**Mean nearest-neighbour distance and surface energy for films that contain arsenic**

This table lists mean nearest-neighbour distance and surface energy for 18 films that contain arsenic. All values were calculated with PET-OMat-S in UPET.

| crystal | crystal structure | film | mean nearest-neighbour distance (Å) | surface energy (J/m²) |
|---|---|---|---|---|
| TaAs(100) | I4_1md | 8.7 Å | 2.583 | 2.2 |
| GaAs(110) | zinc blende | 4.0 Å | 2.426 | 0.4 |
| Al2GaAsN2(100) | I-4m2 | 6.8 Å | 1.978 | 0.8 |
| TiAs(11-20) | P6_3/mmc | 5.5 Å | 2.469 | 1.3 |
| Ga4InSb2As3(010) | Imm2 | 8.5 Å | 2.555 | 0.4 |
| CuAsS(010) | Pnma | 3.8 Å | 2.224 | 0.3 |
| ZnInAsTe(11-20) | R3m | 4.3 Å | 2.533 | 0.3 |
| Mo2AsP(010) | Pmc2_1 | 12.8 Å | 2.438 | 2.1 |
| Al6SbAs4P(010) | Cm | 6.1 Å | 2.448 | 0.7 |
| B5SbAs4(11-20) | R3m | 6.9 Å | 2.060 | 1.3 |
| ZrCuSiAs(100) | P4/nmm | 3.7 Å | 2.490 | 1.3 |
| FeAs2(010) | Pnnm | 9.0 Å | 2.337 | 1.1 |
| Al3Ga2AsP4(11-20) | R3m | 3.9 Å | 2.324 | 0.6 |
| AlGaInAs3(010) | Cm | 8.2 Å | 2.502 | 0.5 |
| Ag3AsS4(100) | Pmn2_1 | 7.7 Å | 2.312 | 0.2 |
| Al2InAsP2(11-20) | P3m1 | 6.0 Å | 2.415 | 0.7 |
| AlGa2Sb2As(11-20) | P3m1 | 8.6 Å | 2.576 | 0.5 |
| BaGa2As2(010) | P2_1/c | 15.2 Å | 2.641 | 0.7 |

No clear trend links surface energy and mean nearest-neighbour distance in these data. The mean nearest-neighbour distance ranges from 1.978 Å for Al2GaAsN2(100) to 2.641 Å for BaGa2As2(010).